### Computed shear modulus, density of states near the Fermi level, elastic constant C11 and band gap for crystals of three elements

The table lists the calculated shear modulus, density of states near the Fermi level, elastic constant C11 and band gap of 17 crystals of three elements. All values were obtained with PBE in VASP 6.6.1.

```
crystal         structure  shear modulus (GPa)  DOS within 0.2 eV of the Fermi level (states/eV per atom)  C11 (GPa)  band gap (eV)
TaCo2Ru            P4/mmm                  128                                                      1.066      366.1           0.00
GaFe3C              Pm-3m                   96                                                      0.830      438.2           0.00
InNi4Sb             P-6m2                   32                                                      0.675      212.2           0.00
ZrWSi                P3m1                   36                                                      0.552      194.6           0.00
ScInPd2           Heusler                   38                                                      0.513      144.8           0.00
Ta3MoC4             Pm-3m                  215                                                      0.414      725.2           0.00
WSiC2                 R3m                  115                                                      0.399      415.8           0.00
YTiO3    cubic perovskite                   59                                                      0.393      340.5           0.00
Ni2HgSi            P4/mmm                   42                                                      0.355      209.5           0.00
ZrMoN2              P-3m1                  178                                                      0.336      444.0           0.00
CsTlI3   cubic perovskite                    4                                                      0.294       19.7           0.00
HfMoN2              P-3m1                  192                                                      0.286      469.9           0.00
Al2AgPd           Heusler                   35                                                      0.211      144.1           0.00
TaNbB2             P4/mmm                  162                                                      0.204      448.1           0.00
Al3NiCu              P3m1                   81                                                      0.203      219.0           0.00
ZrSiO              P4/nmm                  112                                                      0.183      315.1           0.00
Sc3TiN4             Pm-3m                  171                                                      0.169      438.8           0.00
```

Of the crystals listed, Ta3MoC4 has the highest shear modulus (215 GPa) and CsTlI3 the lowest shear modulus (4 GPa). The shear moduli and elastic constants C11 in the table are broadly correlated: crystals with a higher shear modulus mostly show a higher elastic constant C11. One deviation from the trend is found when ScInPd2 is compared with InNi4Sb: with a higher shear modulus (38 GPa against 32 GPa), ScInPd2 nevertheless has an elastic constant C11 that is lower (144.8 GPa against 212.2 GPa). The tendency is also not followed by TaCo2Ru and GaFe3C. A higher shear modulus is computed for TaCo2Ru (128 GPa) than for GaFe3C (96 GPa), whereas the elastic constant C11 of TaCo2Ru, 366.1 GPa, is lower than that of GaFe3C, 438.2 GPa. A mean shear modulus of 195 GPa is obtained for the 3 crystals that contain molybdenum, compared with 79 GPa for the rest.